# Table of minimum optical phonon frequency, formation energy and Fermi velocity for crystals of two elements

The table holds calculated minimum optical phonon frequency, formation energy and Fermi velocity. It covers 12 crystals of two elements. The method is PBE, and the program is VASP.

```
crystal	structure	min. optical phonon at Γ (cm⁻¹)	formation energy (eV/atom)	mean Fermi velocity (×10⁵ m/s)
Ga2Au	antifluorite	130	-0.2421	11.267
MgAg3	Cmmm	44	-0.1264	11.147
Al2Ir	P4/mmm	186	-0.6643	8.477
TaW3	P2/m	143	-0.0759	7.511
NaIn	Fd-3m	90	-0.1530	7.446
CaSi2	CdI2 type	174	-0.3636	6.358
Al3Co	R-3m	110	-0.1719	5.196
PtW	Pmma	86	-0.2407	3.886
Al3W	I4/mmm	182	-0.1011	3.845
AlPt3	Cu3Au type	94	-0.6872	3.748
TiAl	WC type	180	-0.2540	2.929
CuPt3	Pmmm	65	-0.0616	2.643
```

Knowing the Fermi velocity of a crystal here says little about its formation energy. The Fermi velocity ranges from 2.643 ×10⁵ m/s for CuPt3 to 11.267 ×10⁵ m/s for Ga2Au.